### Results for crystals that contain rubidium: band gap, Debye temperature and elastic constant C12

Calculations with LDA, carried out in SIESTA, provide the band gap, Debye temperature and elastic constant C12 of the 6 crystals that contain rubidium listed below. As is usual for LDA, the calculated band gaps tend to be smaller than measured values.

```
crystal,band gap (eV),elastic Debye temperature (K),C12 (GPa)
RbLiSe (P4/nmm),2.43,218.6,11.59
CsRb2TaO8 (I-42m),3.26,230.2,45.07
Rb3TaO8 (I-42m),3.19,266.0,39.70
RbAgF3 (cubic perovskite),0.00,289.3,52.62
RbAlO2 (Fd-3m),3.44,441.1,94.14
RbMgF3 (cubic perovskite),7.44,503.5,52.40
```

As a rule, though not without exceptions, the crystals with the higher elastic constant C12 are also those with the higher Debye temperature. This does not hold for CsRb2TaO8 and Rb3TaO8. The elastic constant C12 is 45.07 GPa for CsRb2TaO8 and 39.70 GPa for Rb3TaO8, whereas the Debye temperature is 230.2 K for CsRb2TaO8 and 266.0 K for Rb3TaO8, so that the Debye temperature of CsRb2TaO8 is lower.

A close match in elastic constant C12 does not imply a close match in Debye temperature. The elastic constant C12 of RbAgF3 is 52.62 GPa and that of RbMgF3 is 52.40 GPa, while the corresponding Debye temperatures are 289.3 K and 503.5 K. At 94.14 GPa, the elastic constant C12 of RbAlO2 is the highest in this set. That of RbLiSe, at 11.59 GPa, is the lowest.